The table below lists the distance to the site's neighbours, maximum gap near the Fermi level and substitution energy of 10 oxygen-doped crystals, and every value in it was calculated with r2SCAN in VASP 6.6.1.

```
crystal     crystal structure                            defect  mean distance to neighbours (Å)  max. gap near the Fermi level (eV)  substitution energy (eV)
YSc2N3                 I4/mmm         O-doped, cell of 30 atoms                           2.3621                               0.462                     -3.05
Sc3InN4                  Pmmm         O-doped, cell of 32 atoms                           2.3516                               0.956                     -2.73
YScAlInN4                  Cm         O-doped, cell of 32 atoms                           2.3407                               1.811                     -2.15
YSc3InN5                  R3m         O-doped, cell of 30 atoms                           2.3392                               1.051                     -2.89
YSc4GaN6                 P2/m         O-doped, cell of 24 atoms                           2.2950                               0.934                     -2.77
SnS2                        –  O-doped, sheet, cell of 36 atoms                           2.1576                               1.887                     -1.49
Si2GeN4                  Imma         O-doped, cell of 28 atoms                           2.0179                               2.329                     -0.44
GaAl3N4                    Pm         O-doped, cell of 32 atoms                           1.9798                               2.785                     -0.29
Ge3N4                    P31c         O-doped, cell of 28 atoms                           1.9145                               2.105                     -0.17
Al2GaIn3N6                 Cm         O-doped, cell of 24 atoms                           1.8237                               1.152                     -1.86
```

As a rule of thumb for this table, a larger maximum gap near the Fermi level mostly comes with a higher substitution energy, even if not every pair of crystals follows it. The comparison of O-doped YScAlInN4 with O-doped Al2GaIn3N6 goes against the trend. Although O-doped YScAlInN4 has the larger maximum gap near the Fermi level of the two, 1.811 eV rather than 1.152 eV, its substitution energy is lower: -2.15 eV against -1.86 eV. Reading down the column, we find that the substitution energy is highest for O-doped Ge3N4, at -0.17 eV, and lowest for O-doped YSc2N3, at -3.05 eV. The mean substitution energy is -2.72 eV for the 5 crystals that contain scandium and -0.85 eV for the crystals that remain.

We treat every defect as neutral, and the energies assume that atoms are exchanged with the pure elements.